# Calculated ionisation energy, electron affinity and band gap of films that contain calcium

The table below gives ionisation energy, electron affinity and band gap for 8 films that contain calcium. All values were obtained from PBE0@PBE calculations carried out in GPAW. The crystal structures had been relaxed with r2SCAN before these calculations.

```
crystal         crystal structure    film  ionisation energy (eV)  electron affinity (eV)  band gap (eV)
CaSO4(100)                   Cmcm  10.5 Å                     9.1                     0.9           8.24
CsCaBr3(10-10)           P6_3/mmc   6.7 Å                     7.4                     0.7           6.63
CaC2(010)                    C2/c   8.2 Å                     6.6                     2.4           4.27
CaCd2C3N6(010)               C2/m   5.3 Å                     6.4                     2.1           4.28
CaCN2(11-20)                 R-3m   7.4 Å                     5.7                     1.0           4.72
CaSe(110)               rock salt   8.3 Å                     5.5                     1.8           3.65
CaCd2P2(11-20)              P-3m1   6.5 Å                     5.2                     3.4           1.75
CaGaGeH(11-20)               P3m1  10.4 Å                     4.6                     3.1           1.53
```

Among these crystals, CaSO4(100) has the highest ionisation energy, 9.1 eV, and CaGaGeH(11-20) the lowest, 4.6 eV. A higher ionisation energy is mostly accompanied by a larger band gap in this set, though not in every case. CaC2(010) runs against this trend. Its ionisation energy is higher than that of CaCN2(11-20) (6.6 eV against 5.7 eV), yet its band gap is smaller (4.27 eV against 4.72 eV).